Table of crystals that contain oxygen with their band gap and effective electron mass

Here are 6 crystals that contain oxygen with their band gap and effective electron mass. The values come from PBE calculations run in GPAW 26.7.0. Structural relaxation was done separately, with PBEsol, before any of these values were calculated.

| crystal | structure | band gap (eV) | electron mass (mₑ) |
|---|---|---|---|
| MgSnO3 | cubic perovskite | 1.00 | 0.23 |
| InHO2 | Pmn2_1 | 2.14 | 0.24 |
| TiO2 | P4_2/nmc | 2.47 | 0.72 |
| GaHO2 | Pmn2_1 | 3.46 | 0.29 |
| BaCaHf2O6 | Amm2 | 3.84 | 0.63 |
| Sc2AlGaO6 | R3 | 4.84 | 0.76 |

Broadly, the crystals with a larger effective electron mass are the ones with a larger band gap, though there are exceptions. It doesn't hold for TiO2 and GaHO2. With 0.72 mₑ against 0.29 mₑ, TiO2 has the larger effective electron mass of the two, yet its band gap (2.47 eV) is smaller than that of GaHO2 (3.46 eV). At the top end for band gap is Sc2AlGaO6 with 4.84 eV. At the bottom is MgSnO3 with 1.00 eV.